I calculated the effective electron mass, band gap and effective hole mass of 14 crystals that contain arsenic with mBJ in VASP 6.6.1 and list the results in the table below. The geometries come from an earlier relaxation with r2SCAN, not from the method used for the properties. The mean atomic mass is taken from the formula of each crystal and does not come from the computations.

| crystal | structure | mean atomic mass (u) | electron mass (mₑ) | band gap (eV) | hole mass (mₑ) |
|---|---|---|---|---|---|
| AlGa10InSb8As4 | P1 | 88.03 | 0.1 | 0.7 | 0.129 |
| GaAs | zinc blende | 72.32 | 0.1 | 1.5 | 0.182 |
| InCdAsS | R3m | 83.55 | 0.1 | 1.2 | 0.223 |
| Mg2GeSnAs4 | I-4 | 67.45 | 0.1 | 1.4 | 0.274 |
| Ga3As2P | Cmc2_1 | 65.00 | 0.2 | 1.8 | 0.264 |
| Al2GaSb2As | Imm2 | 73.69 | 0.2 | 1.1 | 0.206 |
| Ga2BSbAs2 | P3m1 | 70.31 | 0.2 | 1.3 | 0.198 |
| InAsO4 | Cmmm | 42.29 | 0.3 | 2.1 | 1.876 |
| BeGeAs2 | I-42d | 57.87 | 0.3 | 1.3 | 0.232 |
| Sr2Ca2As2O | Cmm2 | 60.18 | 0.4 | 1.8 | 0.518 |
| Al2GaB2As5 | Imm2 | 51.99 | 0.4 | 1.0 | 0.303 |
| Ag3AsSe3 | R3c | 90.78 | 0.5 | 1.2 | 0.458 |
| MgAg2HgAs2S6 | P1 | 65.24 | 0.7 | 2.2 | 1.323 |
| ScNiAs | half-Heusler | 59.52 | 1.1 | 0.5 | 0.290 |

In general, the effective electron mass is larger where the effective hole mass is larger, although the trend is not strict. An exception is found for InAsO4 and ScNiAs: the effective hole mass of InAsO4 is larger (1.876 mₑ against 0.290 mₑ), yet its effective electron mass is smaller (0.3 mₑ against 1.1 mₑ). I find another exception in Mg2GeSnAs4 and Al2GaSb2As. With 0.274 mₑ against 0.206 mₑ, Mg2GeSnAs4 has the larger effective hole mass, but its effective electron mass is smaller than that of Al2GaSb2As, at 0.1 mₑ compared with 0.2 mₑ. In terms of effective hole mass, InAsO4 (1.876 mₑ) and AlGa10InSb8As4 (0.129 mₑ) mark the two ends of the set.